## Memo on density of states near the Fermi level and distance to the site's neighbours of point defects in crystals that contain tellurium

The density of states near the Fermi level and distance to the site's neighbours of 12 point defects in crystals that contain tellurium are tabulated below. I obtained them from calculations with rVV10, carried out in the unnamed plane-wave code.

```
crystal    crystal structure                      defect  DOS within 0.4 eV of the Fermi level (states/eV per atom)  mean distance to neighbours (Å)
Hf2TeSeS2               P3m1   I-doped, cell of 24 atoms                                                      0.320                            2.978
ZrPtTeS3                P3m1  Sb-doped, cell of 24 atoms                                                      0.333                            2.785
TiTe2              CdI2 type  Al-doped, cell of 27 atoms                                                      0.532                            2.812
Hf3Te2                I4/mmm  Se-doped, cell of 25 atoms                                                      0.635                            2.809
SiTe2              CdI2 type                      25% Au                                                      0.541                            2.835
Zr3Te2                I4/mmm   I-doped, cell of 25 atoms                                                      0.753                            3.058
V3WTe4S4                P3m1                       25% I                                                      0.458                            2.704
VMo3Te8                   Pm   P-doped, cell of 24 atoms                                                      0.476                            2.396
Pt5Te2Se8               P3m1  As-doped, cell of 45 atoms                                                      0.330                            2.562
MgSiTe3                  R3m  Al-doped, cell of 35 atoms                                                      0.542                            2.840
TiMoTe4                P-6m2                       25% V                                                      0.412                            2.757
ScGeSbTe4                R3m  Sn-doped, cell of 28 atoms                                                      0.134                            3.195
```

I find the largest distance to the site's neighbours for Sn-doped ScGeSbTe4, 3.195 Å, and the smallest distance to the site's neighbours for P-doped VMo3Te8, 2.396 Å. Comparing density of states near the Fermi level with distance to the site's neighbours across these crystals gives no recognisable trend.